Computed band gap and surface energy of films with (11-20) faces

We calculated the band gap and surface energy of 9 films with (11-20) faces with PBE, using Quantum ESPRESSO, and the results are collected in the table.

| crystal | crystal structure | film | band gap (eV) | surface energy (J/m²) |
|---|---|---|---|---|
| GaInBi2(11-20) | P3m1 | 7.0 Å | 0.35 | 0.221 |
| GaInSbP(11-20) | P3m1 | 6.4 Å | 0.34 | 0.255 |
| KScTeS(11-20) | R3m | 8.1 Å | 1.60 | 0.337 |
| YTe(11-20) | NiAs type | 10.6 Å | 0.00 | 0.710 |
| In2CS(11-20) | R3m | 7.7 Å | 0.56 | 0.733 |
| Si2GeC(11-20) | R3m | 3.6 Å | 0.88 | 0.748 |
| HfGaAu(11-20) | P-6m2 | 6.7 Å | 0.00 | 1.486 |
| BP(11-20) | wurtzite | 8.0 Å | 1.11 | 1.623 |
| Mo2N(11-20) | R-3m | 5.8 Å | 0.00 | 2.577 |

If we set the surface energy against the band gap, no clear pattern emerges for these crystals.